C-axis Drude plasma energy, product of resistivity and mean free path, formation energy and volume per atom of crystals that contain copper

Unnamed-code calculations at the r2SCAN level gave the c-axis Drude plasma energy, product of resistivity and mean free path, formation energy and volume per atom of the 16 crystals that contain copper listed here.

| crystal | structure | c-axis Drude plasma energy (eV) | resistivity × mean free path (×10⁻¹⁶ Ω m²) | formation energy (eV/atom) | volume per atom (Å³) |
|---|---|---|---|---|---|
| In4NiCu | P4/mmm | 7.24 | 10.0 | -0.138 | 20.067 |
| Cu2Pt | I4/mmm | 6.76 | 8.2 | -0.134 | 12.750 |
| GaNiCu | P3m1 | 6.67 | 8.6 | -0.010 | 12.245 |
| CuAg2Sn | I-4m2 | 5.94 | 13.3 | 0.111 | 17.333 |
| InNiCu2 | P4/mmm | 5.81 | 8.0 | -0.017 | 13.344 |
| In2Cu2Au | P3m1 | 5.74 | 12.2 | -0.113 | 17.825 |
| CuW | P4/mmm | 5.47 | 6.1 | 0.396 | 13.725 |
| TaAl2Cu | P4/mmm | 5.35 | 15.7 | -0.289 | 14.671 |
| Cu3Pt2 | P-3m1 | 5.31 | 16.0 | 0.086 | 14.991 |
| CuRh | P3m1 | 5.15 | 7.3 | 0.057 | 12.814 |
| TiTaCu2 | P-6m2 | 4.82 | 9.3 | 0.232 | 14.786 |
| AlCu2Ru | P-3m1 | 4.76 | 7.8 | 0.089 | 12.867 |
| La2CuAg | P4/mmm | 4.21 | 12.4 | -0.190 | 25.877 |
| CuRuW2 | I4/mmm | 4.06 | 10.0 | 0.258 | 14.228 |
| Cu2RuMo | P4/mmm | 2.56 | 7.5 | 0.289 | 13.115 |
| Zr2CuSb3 | P-4m2 | 1.73 | 23.2 | -0.531 | 22.177 |

The product of resistivity and mean free path is largest for Zr2CuSb3 (23.2 ×10⁻¹⁶ Ω m²) and smallest for CuW (6.1 ×10⁻¹⁶ Ω m²). Product of resistivity and mean free path and volume per atom mostly rise together here. Compare GaNiCu and CuW: the product of resistivity and mean free path is 8.6 ×10⁻¹⁶ Ω m² against 6.1 ×10⁻¹⁶ Ω m², the volume per atom 12.245 Å³ against 13.725 Å³, so GaNiCu combines a larger product of resistivity and mean free path with a volume per atom that is smaller. In2Cu2Au (12.2 ×10⁻¹⁶ Ω m²) and La2CuAg (12.4 ×10⁻¹⁶ Ω m²) nearly match in product of resistivity and mean free path. In volume per atom they differ clearly, 17.825 Å³ against 25.877 Å³.